## Results for films with (110) faces: electron affinity and minimum direct gap

Listed below are the electron affinity and minimum direct gap of 12 films with (110) faces, each of them calculated at the r2SCAN+D3(BJ) level with VASP. Before these calculations were carried out, the crystal structures had been relaxed with a different method, r2SCAN.

| crystal | crystal structure | film | electron affinity (eV) | minimum direct gap (eV) |
|---|---|---|---|---|
| AlAs(110) | zinc blende | 6.0 Å | 4.968 | 0.8 |
| BaO2(110) | I4/mmm | 16.0 Å | 0.621 | 2.7 |
| CsKF2(110) | P4/mmm | 11.4 Å | 0.302 | 5.2 |
| CsTlICl(110) | P4mm | 6.8 Å | 1.308 | 3.9 |
| CuCl(110) | zinc blende | 7.5 Å | 3.428 | 2.0 |
| Na3Sb(110) | Fm-3m | 10.7 Å | 2.682 | 0.7 |
| AlN(110) | zinc blende | 6.2 Å | 2.902 | 3.2 |
| InAs(110) | zinc blende | 4.3 Å | 3.465 | 1.9 |
| NaH(110) | rock salt | 8.5 Å | 0.995 | 4.2 |
| Li2SiO3(110) | Cmc2_1 | 4.7 Å | 1.381 | 4.5 |
| Na3BrCl2(110) | I4/mmm | 5.7 Å | 1.347 | 5.7 |
| Mg2Si(110) | antifluorite | 9.0 Å | 3.223 | 0.9 |

Of all the crystals listed, AlAs(110) shows the largest electron affinity (4.968 eV), while the smallest electron affinity belongs to CsKF2(110) (0.302 eV). In most cases, a crystal whose minimum direct gap is larger than that of another has the smaller electron affinity of the two, though some pairs depart from this pattern. An exception can be seen in Li2SiO3(110) compared with BaO2(110), since Li2SiO3(110) has a larger minimum direct gap (4.5 eV as opposed to 2.7 eV) but a larger electron affinity (1.381 eV as opposed to 0.621 eV).